We calculated the mean nearest-neighbour distance and formation energy of 9 crystals of two elements at the SevenNet-0 level with SevenNet. The values are listed in the table below. The mean atomic mass requires no calculation, being determined by the composition of each crystal.

| crystal | structure | mean nearest-neighbour distance (Å) | mean atomic mass (u) | formation energy (eV/atom) |
|---|---|---|---|---|
| TiO2 | C222_1 | 1.8193 | 26.6 | -3.04 |
| Li2S | antifluorite | 2.4776 | 15.3 | -1.31 |
| PdSi | P4/nmm | 2.4673 | 67.3 | -0.47 |
| YNi2 | cubic Laves | 2.6849 | 68.8 | -0.44 |
| GdZn2 | cubic Laves | 2.9040 | 96.0 | -0.33 |
| NiSe | NiAs type | 2.5001 | 68.8 | -0.24 |
| Ni3Pt | Pmmm | 2.4842 | 92.8 | -0.03 |
| Ti3Nb | I4/mmm | 2.8695 | 59.1 | 0.03 |
| AlSn | R-3m | 3.0757 | 72.8 | 0.14 |

- The values of mean nearest-neighbour distance span the interval between 1.8193 Å, for TiO2, and 3.0757 Å, for AlSn.
- In most cases, a crystal whose mean nearest-neighbour distance is larger also has a formation energy that is higher.
- YNi2 and Ni3Pt provide a counterexample. The mean nearest-neighbour distance of YNi2 is larger (2.6849 Å against 2.4842 Å), but the formation energy of YNi2 is lower (-0.44 eV/atom against -0.03 eV/atom).
- Although the mean nearest-neighbour distance is nearly identical for Li2S (2.4776 Å) and Ni3Pt (2.4842 Å), their formation energies differ markedly, at -1.31 eV/atom and -0.03 eV/atom.